### Data for crystals that contain lithium: minimum direct gap and formation energy

Listed below are the minimum direct gap and formation energy of 16 crystals that contain lithium. All values were obtained from calculations with PBE in CP2K.

```
crystal	minimum direct gap (eV)	formation energy (eV/atom)
Na2Li2TeO (R-3m)	0.23	-0.88
LiTaS3 (R3c)	0.96	-0.99
LiNbN2 (R-3m)	1.35	-0.93
Li2TiCu2S4 (I-42m)	1.48	-0.93
LiGaS2 (R-3m)	1.49	-0.90
Li4SiGeS6 (Cm)	2.45	-0.98
LiBS2 (I-42d)	2.70	-0.83
Li4AgBr5 (R-3m)	2.87	-1.40
Li4AgI5 (R-3m)	2.89	-1.14
Li2Ta2PbO7 (I4/mmm)	3.00	-2.52
Li4YSbO6 (C2)	3.17	-2.14
Li2TaSbO6 (R-3)	3.19	-2.09
LiNbO3 (R-3)	3.97	-2.54
LiZnF3 (Cmcm)	4.49	-2.48
Li2HClO (Pnma)	5.08	-1.69
LiYF4 (R-3m)	6.87	-3.60
```

The highest formation energy in the table is found for LiBS2 (-0.83 eV/atom), the lowest for LiYF4 (-3.60 eV/atom). Crystals with a higher formation energy mostly have a smaller minimum direct gap. This does not hold for LiBS2 and LiTaS3. The formation energy of LiBS2 is higher (-0.83 eV/atom against -0.99 eV/atom), but its minimum direct gap is larger (2.70 eV against 0.96 eV). Li2HClO and Li2Ta2PbO7 constitute a further counterexample. The higher formation energy is obtained for Li2HClO, at -1.69 eV/atom compared with -2.52 eV/atom for Li2Ta2PbO7. Nevertheless, the minimum direct gap of Li2HClO (5.08 eV) is larger than the 3.00 eV calculated for Li2Ta2PbO7. The mean formation energy is -0.93 eV/atom among the 5 crystals that contain sulfur and -1.95 eV/atom among those that do not.